# Table of shear modulus, Debye temperature and bulk modulus for crystals of three elements

The table lists 13 crystals of three elements with their shear modulus, Debye temperature and bulk modulus. All values were calculated with PET-OMat-S in UPET.

| crystal | shear modulus (GPa) | elastic Debye temperature (K) | bulk modulus (GPa) |
|---|---|---|---|
| VCo4Si (Pmc2_1) | 91.5 | 508.6 | 217 |
| Al2NiPt5 (I4/mmm) | 82.5 | 314.9 | 207 |
| TiV2Fe3 (P-3m1) | 58.6 | 415.6 | 188 |
| Al3CdNi12 (P4/mmm) | 71.9 | 440.9 | 173 |
| MnMoN (P2/c) | 88.7 | 487.5 | 160 |
| Zr5HfO6 (P-6) | 113.5 | 533.0 | 154 |
| GdCoNi4 (Cmmm) | 66.2 | 374.3 | 140 |
| MgCuP (P6_3/mmc) | 27.3 | 341.4 | 88 |
| Ag3SiP7 (P2_1/m) | 33.7 | 340.1 | 69 |
| FeCu5Sn6 (R-3) | 29.3 | 240.2 | 66 |
| Si5Ge8Sn3 (Cm) | 39.6 | 334.4 | 59 |
| LaPbBi2 (P4/mmm) | 16.6 | 135.8 | 50 |
| YTlSe2 (R-3m) | 23.1 | 204.0 | 40 |

A trend is visible. Crystals with a higher shear modulus mostly show a higher bulk modulus. Zr5HfO6 is an exception. Its shear modulus is higher than that of Al2NiPt5 (113.5 GPa against 82.5 GPa). Yet its bulk modulus, 154 GPa, is lower than that of Al2NiPt5, 207 GPa.

Among these crystals, the bulk modulus of VCo4Si is highest, namely 217 GPa. That of YTlSe2 is lowest, namely 40 GPa. On average, the bulk modulus is 173 GPa for the 3 crystals that contain nickel, and 109 GPa for the rest.